# Calculated density, band gap and lattice parameter a for crystals of space group P3m1 that contain tellurium

The table below lists density, band gap and lattice parameter a for 11 crystals of space group P3m1 that contain tellurium, all calculated with WC in GPAW.

\begin{tabular}{lrrr}
\hline
crystal & density (g/cm³) & band gap (eV) & a (Å) \\
\hline
MgZnCdTe3 & 5.1 & 0.95 & 4.466 \\
MgCd2Te3 & 5.2 & 1.04 & 4.574 \\
MgPbTeSe & 5.3 & 0.91 & 4.289 \\
Zn2TeSe & 5.6 & 0.46 & 4.130 \\
Cd2TeSe & 5.8 & 0.15 & 4.436 \\
MgHgTeSe & 5.9 & 0.33 & 4.436 \\
AgInTe2 & 6.0 & 0.00 & 4.549 \\
Pb2TeSe & 6.7 & 0.79 & 5.279 \\
Hg2TeS & 7.8 & 0.00 & 4.385 \\
Hg2TeSe & 7.9 & 0.00 & 4.482 \\
Pb3TeSeS & 8.2 & 0.27 & 4.341 \\
\hline
\end{tabular}

- We could not find any clear link between lattice parameter a and band gap in these results.
- MgCd2Te3 and AgInTe2 have nearly the same lattice parameter a (4.574 Å and 4.549 Å), but their values for band gap differ clearly: 1.04 eV against 0.00 eV.
- Of all the crystals listed, Pb2TeSe has the largest lattice parameter a (5.279 Å) and Zn2TeSe the smallest (4.130 Å).

One caveat: not all of these crystals are known to be makeable, and calculations of this kind do not settle that. Some are paper-only.